For 12 crystals that contain nickel, the table gives the volumes per atom as calculated with HISS. The calculations were run in the unnamed code. Unlike the other columns, the mean atomic mass needs no calculation, since it is fixed by the formula alone.

\begin{tabular}{lrr}
\hline
crystal & volume per atom (Å³) & mean atomic mass (u) \\
\hline
NiSi2 (fluorite) & 12.746 & 38.3 \\
Ti2NiPtGe2 (P-4m2) & 15.861 & 82.5 \\
Ti2NiS4 (C2/m) & 15.885 & 40.4 \\
LiNi2Ge (Heusler) & 10.885 & 49.2 \\
NiAuSn4 (P4/mmm) & 22.287 & 121.8 \\
NiS (rock salt) & 12.726 & 45.4 \\
NiSiGe (P4/nmm) & 13.784 & 53.1 \\
MgNi2Te3 (P6\_322) & 20.439 & 87.4 \\
NiWSe4 (P2/c) & 18.605 & 93.1 \\
Mg2ZnNiO4 (Pm) & 11.668 & 29.6 \\
AlNi2Ge (P4/mmm) & 11.673 & 54.2 \\
NiSe (rock salt) & 14.824 & 68.8 \\
\hline
\end{tabular}

Looking at the volume per atom column, NiAuSn4 comes out on top with 22.287 Å³ and LiNi2Ge at the bottom with 10.885 Å³. Across most of the table, the crystals with a larger volume per atom are also the ones with a higher mean atomic mass. AlNi2Ge and Ti2NiS4 are one counterexample. The volume per atom of Ti2NiS4 (15.885 Å³) is larger than that of AlNi2Ge (11.673 Å³), but the mean atomic mass of Ti2NiS4 (40.4 u) is lower than that of AlNi2Ge (54.2 u). Although Ti2NiPtGe2 and Ti2NiS4 are close in volume per atom (15.861 Å³ and 15.885 Å³), their mean atomic mass is clearly not the same, at 82.5 u for Ti2NiPtGe2 and 40.4 u for Ti2NiS4.